Table of density of states near the Fermi level and lattice parameter a, crystals of space group Imm2 that contain molybdenum

Below are the density of states near the Fermi level and lattice parameter a of 8 crystals of space group Imm2 that contain molybdenum, each obtained from an r2SCAN calculation in the unnamed code.

```
crystal,DOS within 0.2 eV of the Fermi level (states/eV per atom),a (Å)
TaMoN2,0.3,2.92
NbMoN2,0.4,2.92
HfTaMoC3,0.4,3.17
ZrTiMoN3,0.4,3.06
VMoN2,0.5,2.81
TiNbMo2,0.8,3.19
Ti2NbMoN2,0.9,4.20
Pd3Rh5Mo,1.0,3.83
```

VMoN2 sits at the bottom in lattice parameter a with 2.81 Å. Ti2NbMoN2 sits at the top with 4.20 Å. A higher density of states near the Fermi level mostly goes with a larger lattice parameter a in this table. VMoN2 runs against this: its density of states near the Fermi level is higher than that of HfTaMoC3 (0.5 states/eV per atom against 0.4 states/eV per atom), yet its lattice parameter a is smaller (2.81 Å against 3.17 Å).

The results do not establish that every crystal can be made. Some of them exist only on paper.